### Values of mean nearest-neighbour distance, density of states near the Fermi level and Fermi velocity in crystals of three elements

The table lists the mean nearest-neighbour distance, density of states near the Fermi level and Fermi velocity of 13 crystals of three elements. All values come from calculations with PBEsol in Quantum ESPRESSO.

| crystal | structure | mean nearest-neighbour distance (Å) | DOS within 0.2 eV of the Fermi level (states/eV per atom) | mean Fermi velocity (×10⁵ m/s) |
|---|---|---|---|---|
| LiCdH2 | P4/mmm | 2.087 | 0.174 | 9.069 |
| MgHgS2 | P4/mmm | 2.677 | 0.223 | 5.895 |
| Li2CuSn | F-43m | 2.689 | 0.254 | 10.060 |
| Li2AgGe | F-43m | 2.676 | 0.266 | 9.506 |
| Ga2PN | P-3m1 | 2.279 | 0.318 | 9.370 |
| Ti2SiN | R3m | 2.207 | 0.320 | 5.336 |
| NbInO2 | R-3m | 2.327 | 0.493 | 5.103 |
| TiAlPt2 | P4mm | 2.578 | 0.519 | 3.107 |
| ZrSnS2 | R-3m | 2.724 | 0.562 | 5.484 |
| TiNi2Sn | Heusler | 2.615 | 0.652 | 3.136 |
| LaGaHg | P-6m2 | 2.907 | 0.754 | 4.149 |
| CuRuMo2 | P4mm | 2.611 | 1.006 | 2.602 |
| TiCo2Mo | Cmmm | 2.575 | 1.041 | 3.398 |

Knowing the density of states near the Fermi level of a crystal here says little about its mean nearest-neighbour distance. No crystal here exceeds LaGaHg in mean nearest-neighbour distance (2.907 Å), and none falls below LiCdH2 (2.087 Å).